Using Quantum ESPRESSO 7.5 with PBEsol, the maximum zone-centre phonon frequency without LO shift, mean nearest-neighbour distance and minimum optical phonon frequency were calculated for 14 crystals of three elements, and the table below presents them side by side.

```json
[
  {"crystal": "Ga2IrRu (Heusler)", "max. phonon at Γ, no LO shift (cm⁻¹)": 221.0, "mean nearest-neighbour distance (Å)": 2.596, "min. optical phonon at Γ (cm⁻¹)": 143.19},
  {"crystal": "CsLaS2 (R-3m)", "max. phonon at Γ, no LO shift (cm⁻¹)": 239.3, "mean nearest-neighbour distance (Å)": 3.041, "min. optical phonon at Γ (cm⁻¹)": 55.33},
  {"crystal": "TaCoSi (half-Heusler)", "max. phonon at Γ, no LO shift (cm⁻¹)": 343.3, "mean nearest-neighbour distance (Å)": 2.412, "min. optical phonon at Γ (cm⁻¹)": 270.87},
  {"crystal": "AlCuTe2 (P3m1)", "max. phonon at Γ, no LO shift (cm⁻¹)": 346.2, "mean nearest-neighbour distance (Å)": 2.551, "min. optical phonon at Γ (cm⁻¹)": 33.77},
  {"crystal": "Ca2BrN (R-3m)", "max. phonon at Γ, no LO shift (cm⁻¹)": 411.5, "mean nearest-neighbour distance (Å)": 2.590, "min. optical phonon at Γ (cm⁻¹)": 97.13},
  {"crystal": "TaCu3S4 (P-43m)", "max. phonon at Γ, no LO shift (cm⁻¹)": 413.1, "mean nearest-neighbour distance (Å)": 2.316, "min. optical phonon at Γ (cm⁻¹)": 88.04},
  {"crystal": "Al2CdS4 (I-4)", "max. phonon at Γ, no LO shift (cm⁻¹)": 445.0, "mean nearest-neighbour distance (Å)": 2.299, "min. optical phonon at Γ (cm⁻¹)": 87.10},
  {"crystal": "LiScO2 (I4_1/amd)", "max. phonon at Γ, no LO shift (cm⁻¹)": 512.0, "mean nearest-neighbour distance (Å)": 2.090, "min. optical phonon at Γ (cm⁻¹)": 149.99},
  {"crystal": "Ti3CN2 (P-3m1)", "max. phonon at Γ, no LO shift (cm⁻¹)": 662.3, "mean nearest-neighbour distance (Å)": 2.109, "min. optical phonon at Γ (cm⁻¹)": 182.02},
  {"crystal": "TaInO4 (P2/c)", "max. phonon at Γ, no LO shift (cm⁻¹)": 807.2, "mean nearest-neighbour distance (Å)": 1.966, "min. optical phonon at Γ (cm⁻¹)": 106.49},
  {"crystal": "WMoO6 (Pmm2)", "max. phonon at Γ, no LO shift (cm⁻¹)": 964.2, "mean nearest-neighbour distance (Å)": 1.818, "min. optical phonon at Γ (cm⁻¹)": -287.48},
  {"crystal": "B2SeC (I-42d)", "max. phonon at Γ, no LO shift (cm⁻¹)": 983.9, "mean nearest-neighbour distance (Å)": 1.767, "min. optical phonon at Γ (cm⁻¹)": 239.60},
  {"crystal": "SrAl2H2 (P-3m1)", "max. phonon at Γ, no LO shift (cm⁻¹)": 1343.5, "mean nearest-neighbour distance (Å)": 1.907, "min. optical phonon at Γ (cm⁻¹)": 149.03},
  {"crystal": "ZnCN2 (R-3m)", "max. phonon at Γ, no LO shift (cm⁻¹)": 2084.4, "mean nearest-neighbour distance (Å)": 1.465, "min. optical phonon at Γ (cm⁻¹)": 178.04}
]
```

As a tendency, the crystals whose mean nearest-neighbour distance is larger show a lower maximum zone-centre phonon frequency without LO shift, even if a few do not fit. Ca2BrN and TaCoSi run against this tendency. Ca2BrN has the larger mean nearest-neighbour distance (2.590 Å against 2.412 Å), while its maximum zone-centre phonon frequency without LO shift of 411.5 cm⁻¹ is higher than the 343.3 cm⁻¹ of TaCoSi. The mean nearest-neighbour distance ranges from 1.465 Å for ZnCN2 up to 3.041 Å for CsLaS2, so these two crystals mark the smallest and the largest mean nearest-neighbour distance in the table.

Negative entries in this table of phonon frequencies stand for imaginary frequencies, and their presence shows that the structure is not stable in this form.